### Lead-doped crystals: substitution energy and distance to the site's neighbours

Listed below are 19 lead-doped crystals with their substitution energy and distance to the site's neighbours. These are calculated values, obtained with SevenNet-0 in SevenNet 0.13.0.

| crystal | crystal structure | defect | substitution energy (eV) | mean distance to neighbours (Å) |
|---|---|---|---|---|
| AlGa5N6 | P3m1 | Pb-doped, cell of 48 atoms | 3.89 | 2.19 |
| MoSiGe | I4mm | Pb-doped, cell of 27 atoms | 2.43 | 2.76 |
| AlInP2 | R3m | Pb-doped, cell of 28 atoms | 1.18 | 2.66 |
| AlInO3 | R32 | Pb-doped, cell of 40 atoms | 2.37 | 2.30 |
| HfSnO4 | Pmn2_1 | Pb-doped, cell of 24 atoms | 2.69 | 2.17 |
| GaIn2As3 | P3m1 | Pb-doped, cell of 36 atoms | 0.70 | 2.85 |
| AlGaIn2As4 | R3m | Pb-doped, cell of 32 atoms | 0.94 | 2.77 |
| Sr2HfRuO6 | I4/m | Pb-doped, cell of 30 atoms | 4.13 | 2.88 |
| GaNi | CsCl type | Pb-doped, cell of 32 atoms | 2.00 | 2.70 |
| Al2GaP3 | P3m1 | Pb-doped, cell of 24 atoms | 2.44 | 2.64 |
| Al2GaInN4 | P-42m | Pb-doped, cell of 32 atoms | 3.12 | 2.24 |
| BiSbTe2Se | – | Pb-doped, sheet, cell of 20 atoms | -0.05 | 3.16 |
| ScInN2 | R-3m | Pb-doped, −2% biaxial strain in the (0001) plane, cell of 28 atoms | 2.12 | 2.43 |
| SiSnC2 | P3m1 | Pb-doped, cell of 36 atoms | 2.03 | 2.21 |
| SrLaGaO4 | I4mm | Pb-doped, cell of 35 atoms | 3.99 | 2.23 |
| ScBiSb2Te3Se3 | – | Pb-doped, sheet, cell of 20 atoms | -0.44 | 3.15 |
| Sc2AlGaO6 | R3 | Pb-doped, cell of 40 atoms | 7.33 | 2.26 |
| AlInCdO4 | R3m | Pb-doped, +1.5% biaxial strain in the (0001) plane, cell of 28 atoms | 2.19 | 2.30 |
| LaAlO3 | I4/mcm | Pb-doped, cell of 40 atoms | 8.42 | 2.14 |

The distance to the site's neighbours and the substitution energy tend to move in opposite directions: crystals with a larger distance to the site's neighbours mostly show a lower substitution energy. For Pb-doped Sr2HfRuO6 and Pb-doped SiSnC2 the tendency is reversed. The distance to the site's neighbours is 2.88 Å for Pb-doped Sr2HfRuO6 and 2.21 Å for Pb-doped SiSnC2, while the substitution energy is 4.13 eV and 2.03 eV, so that the substitution energy of Pb-doped Sr2HfRuO6 is higher despite its larger distance to the site's neighbours. Pb-doped Al2GaInN4 and Pb-doped Sc2AlGaO6 have nearly the same distance to the site's neighbours (2.24 Å and 2.26 Å) but clearly different values of substitution energy (3.12 eV and 7.33 eV).